# Debye temperature, Poisson's ratio, longitudinal speed of sound and lattice parameter b calculated for crystals of space group P1 that contain sulfur

Here the Debye temperature, Poisson's ratio, longitudinal speed of sound and lattice parameter b of 7 crystals of space group P1 that contain sulfur are shown. Each value was calculated in UPET 0.3.1, with PET-OMat-S+D3(BJ) as the method.

\begin{tabular}{lrrrr}
\hline
crystal & elastic Debye temperature (K) & Poisson's ratio & longitudinal speed of sound (km/s) & b (Å) \\
\hline
ZnCd8Hg3Se10S2 & 172 & 0.370 & 3.42 & 8.56 \\
ZnCd4HgSe5S & 182 & 0.365 & 3.53 & 8.50 \\
Mg3Zn3Hg2Se4S4 & 232 & 0.350 & 4.14 & 8.12 \\
In2Cu2TeSeS2 & 225 & 0.348 & 4.00 & 7.03 \\
MgZn2HgSe2S2 & 234 & 0.346 & 4.11 & 8.07 \\
InCuTeS & 215 & 0.345 & 3.87 & 7.15 \\
Ga3InS6 & 287 & 0.237 & 4.17 & 6.53 \\
\hline
\end{tabular}

The smallest lattice parameter b in this set, 6.53 Å, belongs to Ga3InS6, and the largest lattice parameter b, 8.56 Å, belongs to ZnCd8Hg3Se10S2. When the crystals are compared in pairs, the one with the larger lattice parameter b usually also has the higher Poisson's ratio. An exception to this tendency is formed by MgZn2HgSe2S2 and In2Cu2TeSeS2. The lattice parameter b of MgZn2HgSe2S2 is larger (8.07 Å against 7.03 Å), yet its Poisson's ratio (0.346) is lower than that of In2Cu2TeSeS2 (0.348). For the 3 crystals that contain indium, the lattice parameter b averages 6.90 Å. The remaining crystals average 8.31 Å. It should be kept in mind that such calculations cannot tell whether every crystal listed here can actually be made. Some are known only from calculations.